The data set covers 12 sheets that contain tungsten. For each of them it gives the electron affinity and layer spacing, calculated with PBE+D3(BJ) using VASP 6.6.1.

| crystal | form | electron affinity (eV) | layer spacing (Å) |
|---|---|---|---|
| WMoTe4 | 3 layers | 3.82 | 6.8640 |
| WTeSe | 4 layers | 3.44 | 6.6669 |
| WSe2 | 2 layers | 3.66 | 6.4062 |
| WMoSe2S2 | 2 layers | 3.99 | 6.2593 |
| WSeS | 3 layers | 3.85 | 6.2511 |
| W2SeS3 | 2 layers | 4.09 | 6.1909 |
| WMoS4 | 2 layers | 4.09 | 6.0749 |
| WS3 | 3 layers | 4.76 | 5.5976 |
| Au2WS4 | 3 layers | 4.26 | 5.1669 |
| Cu2WSe2S2 | 2 layers | 4.11 | 5.1309 |
| WO2 | 2 layers | 4.99 | 5.0520 |
| V2WMoO10 | 2 layers | 5.76 | 4.4942 |

At the top end of the electron affinity range stands V2WMoO10 with 5.76 eV. The bottom end is WTeSe with 3.44 eV. Crystals with a larger layer spacing mostly have a smaller electron affinity, though not every pair follows this. Not every pair follows this. WS3 has a larger layer spacing than Cu2WSe2S2, 5.5976 Å against 5.1309 Å, yet its electron affinity is larger: 4.76 eV against 4.11 eV. Averaged over the 6 crystals that contain selenium, the electron affinity is 3.86 eV, against 4.61 eV for the rest.